## Point defects in crystals that contain arsenic: substitution energy, distance to the site's neighbours and change in volume per atom

We compute the substitution energy, distance to the site's neighbours and change in volume per atom of 7 point defects in crystals that contain arsenic with r2SCAN, using the unnamed code, and collect the results in the table.

```
crystal     crystal structure                      defect  substitution energy (eV)  mean distance to neighbours (Å)  change in volume (%)
Al3B2AsP4                 R3m  Si-doped, cell of 40 atoms                     0.977                           2.2395                 −0.16
Al4SbAsP2                  Pm  Sn-doped, cell of 32 atoms                     2.427                           2.6030                  1.52
In2SbAs                  P3m1  Bi-doped, cell of 36 atoms                     0.437                           2.8617                  0.50
Ga2InAs2P                P3m1  Mg-doped, cell of 24 atoms                     0.017                           2.5313                  1.10
CdGeAs2                 I-42d   B-doped, cell of 32 atoms                     1.282                           2.1220                 −3.19
Ga2In6As7P                 Pm  Ge-doped, cell of 32 atoms                     1.472                           2.6034                  0.07
AlAs                 wurtzite   P-doped, cell of 48 atoms                    −0.195                           2.3944                 −0.45
```

Of all entries, Sn-doped Al4SbAsP2 has the largest change in volume per atom, at 1.52 %, and B-doped CdGeAs2 has the smallest, at −3.19 %. Where the change in volume per atom is larger, the distance to the site's neighbours is usually larger too. One exception involves Sn-doped Al4SbAsP2 and Bi-doped In2SbAs. The change in volume per atom of Sn-doped Al4SbAsP2 is larger (1.52 % against 0.50 %), but its distance to the site's neighbours is smaller (2.6030 Å against 2.8617 Å). The 4 crystals that contain phosphorus have a mean change in volume per atom of 0.63 %, the others one of −1.05 %.

The study treats neutral defects only and takes the pure elements as the source and sink of exchanged atoms.